This table gives calculated values of mean nearest-neighbour distance, density and maximum zone-centre phonon frequency without LO shift for 14 crystals of space group I-42m. The calculations were done with PET-OMat-S in UPET.

```
crystal     mean nearest-neighbour distance (Å)  density (g/cm³)  max. phonon at Γ, no LO shift (cm⁻¹)
Al2GaPN4                                   1.83              3.9                                852.74
LuYAl2O6                                   1.97              6.8                                782.16
Li3BiO4                                    2.00              4.9                                575.16
ScTi2AgO6                                  2.05              5.2                                776.70
ScAgSn2O6                                  2.14              6.4                                731.60
ScHf2AgO6                                  2.15              8.0                                803.71
ScZr2AgO6                                  2.17              5.6                                776.87
NaHf2BiO6                                  2.17              8.5                                802.70
AlAgHg2S4                                  2.40              5.7                                400.80
Re3P                                       2.42             17.2                                463.83
Li2Cu2SnS4                                 2.42              3.6                                412.91
ZnAu2SnS4                                  2.43              6.3                                288.31
Nb3P                                       2.59              7.7                                380.90
CdAu2GeTe4                                 2.73              6.9                                194.15
```

The maximum zone-centre phonon frequency without LO shift ranges from 194.15 cm⁻¹ for CdAu2GeTe4 up to 852.74 cm⁻¹ for Al2GaPN4. As a rule, crystals with a larger mean nearest-neighbour distance have a lower maximum zone-centre phonon frequency without LO shift, though there are exceptions. Compare NaHf2BiO6 with Li3BiO4. Although NaHf2BiO6 has the larger mean nearest-neighbour distance of the two (2.17 Å and 2.00 Å), its maximum zone-centre phonon frequency without LO shift of 802.70 cm⁻¹ is higher than the 575.16 cm⁻¹ of Li3BiO4. For ScTi2AgO6 776.70 cm⁻¹, ScZr2AgO6 776.87 cm⁻¹, ScHf2AgO6 803.71 cm⁻¹, where a single element moves down its group, the maximum zone-centre phonon frequency without LO shift rises steadily from one crystal to the next.